Listed below are the Young's modulus, mean nearest-neighbour distance and bulk modulus of 13 crystals that contain strontium, as calculated with PET-OMAD-S in UPET.

| crystal | structure | Young's modulus (GPa) | mean nearest-neighbour distance (Å) | bulk modulus (GPa) |
|---|---|---|---|---|
| Sr3VPO8 | R3m | 107.6 | 1.82 | 88.48 |
| Sr3CaZn2W2O12 | P1 | 151.7 | 2.04 | 143.20 |
| SrHfO3 | cubic perovskite | 248.8 | 2.22 | 168.39 |
| SrCaF4 | P4/mmm | 99.0 | 2.40 | 78.11 |
| SrCd3O4 | Pm-3m | 146.2 | 2.40 | 123.76 |
| SrH2 | Pnma | 61.1 | 2.44 | 38.61 |
| SrCaPd4P4 | Cmmm | 137.2 | 2.49 | 116.06 |
| BaSrPt2As2 | P-3m1 | 67.5 | 2.77 | 72.06 |
| Sr3SbN | Pm-3m | 102.2 | 2.78 | 50.34 |
| SrAg4SbAs | R3m | 35.3 | 2.79 | 61.88 |
| SrIn2 | P6/mmm | 40.6 | 3.11 | 27.82 |
| BaSrPb6 | Fm-3m | 39.6 | 3.53 | 35.78 |
| SrCa7 | P-6m2 | 20.2 | 3.88 | 16.94 |

In most cases, the bulk modulus is lower where the mean nearest-neighbour distance is larger. Counter to the trend, SrHfO3 shows a bulk modulus of 168.39 GPa, which is higher than the 88.48 GPa found for Sr3VPO8, even though SrHfO3 has the larger mean nearest-neighbour distance (2.22 Å against 1.82 Å). A further exception is given by SrCaPd4P4 and SrCaF4: SrCaPd4P4 has the larger mean nearest-neighbour distance (2.49 Å against 2.40 Å), yet its bulk modulus of 116.06 GPa is higher than that of SrCaF4 (78.11 GPa). Whether all of these crystals can be made is not shown by calculations of this kind, and several exist only on paper.